**Calculated band gaps of crystals that contain gallium**

Here we look at 7 crystals that contain gallium. Their band gaps, as listed below, are results of calculations with revPBE+D3, performed in SIESTA. The crystal structures used here had previously been relaxed with PBE. The mean atomic mass is included for comparison. It is fixed by the formula and is not a computed result.

```
crystal    structure  band gap (eV)  mean atomic mass (u)
GaAlSb2           Cm           0.46                 85.06
GaAs     zinc blende           0.32                 72.32
GaAlP2            Cm           1.71                 39.66
GaAlAs2           Cm           1.06                 61.64
AlGaBi2           Cm           0.00                128.67
GaAlN2            Cm           2.92                 31.18
GaAlN2          P3m1           2.72                 31.18
```

The band gap ranges from 0.00 eV for AlGaBi2 to 2.92 eV for GaAlN2 (Cm). When we compare band gap and mean atomic mass, we find that they tend to move in opposite directions: a larger band gap mostly goes with a lower mean atomic mass. The tendency does not hold for every pair. Compare GaAlSb2 and GaAs: GaAlSb2 has the larger band gap (0.46 eV against 0.32 eV), while its mean atomic mass is higher (85.06 u against 72.32 u).